Using VASP with rev-vdW-DF2, we calculated the defect formation energy, outward shift of the neighbours and maximum shift of a host atom of 10 molybdenum vacancies in crystals that contain tellurium, and the results are collected in the table.

| crystal | crystal structure | defect | defect formation energy (eV) | mean outward shift of neighbours (Å) | max. shift of a host atom (Å) |
|---|---|---|---|---|---|
| WMoTe2Se2 | P-6m2 | Mo vacancy, cell of 23 atoms | 4.950 | 0.021 | 0.05 |
| W2Mo2TeSe7 | Pm | Mo vacancy (next to 5 Se and 1 Te), cell of 23 atoms | 4.801 | −0.070 | 0.34 |
| WMo3Te4S4 | Pm | Mo vacancy (site 3 of 3), cell of 23 atoms | 4.208 | −0.063 | 0.39 |
| WMoTe2SeS | P3m1 | Mo vacancy (next to 3 Se and 3 Te), cell of 35 atoms | 3.852 | −0.041 | 0.18 |
| WMo3Te6Se2 | P3m1 | Mo vacancy (site 2 of 3), cell of 35 atoms | 3.722 | 0.000 | 0.21 |
| WMo3Te8 | Pmm2 | Mo vacancy (site 3 of 3), cell of 23 atoms | 3.034 | −0.077 | 0.25 |
| WMoTe4 | P-6m2 | Mo vacancy, −1.5% biaxial strain in the (0001) plane, cell of 23 atoms | 2.987 | −0.079 | 0.09 |
| TiMoTe4 | P-6m2 | Mo vacancy, cell of 23 atoms | 2.954 | −0.057 | 0.07 |
| Mo2Te3Se | P3m1 | Mo vacancy (next to 6 Te), cell of 23 atoms | 2.928 | −0.086 | 0.10 |
| MoTeS | P3m1 | Mo vacancy (site 4 of 4), cell of 35 atoms | 2.632 | −0.083 | 0.11 |

The Mo vacancy in WMoTe2Se2 has the largest outward shift of the neighbours in the table, at 0.021 Å, and the Mo vacancy in Mo2Te3Se the smallest, at −0.086 Å. Across the table, outward shift of the neighbours mostly increases along with defect formation energy, so a higher defect formation energy tends to mean a larger outward shift of the neighbours. For the Mo vacancy in W2Mo2TeSe7 (defect formation energy 4.801 eV, outward shift of the neighbours −0.070 Å) and the Mo vacancy in WMo3Te6Se2 (defect formation energy 3.722 eV, outward shift of the neighbours 0.000 Å), the tendency fails: the higher defect formation energy belongs to the Mo vacancy in W2Mo2TeSe7, yet its outward shift of the neighbours is smaller. The Mo vacancy in WMo3Te8 is another exception: its defect formation energy is higher than that of the Mo vacancy in TiMoTe4 (3.034 eV vs. 2.954 eV), yet its outward shift of the neighbours is smaller (−0.077 Å vs. −0.057 Å). Of the entries, 5 contain selenium. Their mean outward shift of the neighbours is −0.035 Å, against −0.072 Å for the remainder.

Energies refer to neutral defects and to atoms exchanged with the pure elements.